Band gaps of crystals that contain tin

Using GPAW 26.7.0 with r2SCAN, we computed the band gaps of 9 crystals that contain tin, and the table reports the results. All structures used here were relaxed beforehand with PBE+D3(BJ). Unlike the other columns, the mean atomic mass is fixed by the formula and was not calculated.

| crystal | structure | band gap (eV) | mean atomic mass (u) |
|---|---|---|---|
| Sn5SeS9 | P3m1 | 1.051 | 64.1 |
| HfSnS4 | P3m1 | 1.353 | 70.9 |
| PtSnS4 | C2/m | 0.766 | 73.7 |
| ReSnSeS3 | P3m1 | 0.000 | 80.0 |
| Sn2Se3S | P-3m1 | 0.754 | 84.4 |
| GeSnSe4 | C2/m | 0.249 | 84.5 |
| ZrSnP2I2 | Pm | 0.000 | 87.6 |
| TaMo2SnSe8 | P-6m2 | 0.000 | 93.6 |
| ZrTiSn2Te8 | P2/m | 0.000 | 116.4 |

Crystals with a larger band gap tend to have a lower mean atomic mass, although the trend is not strict. An example that departs from the trend is GeSnSe4. Its band gap of 0.249 eV lies above the 0.000 eV of ReSnSeS3, yet its mean atomic mass is higher: 84.5 u against 80.0 u. The 5 crystals that contain sulfur have a mean band gap of 0.785 eV, the others one of 0.062 eV.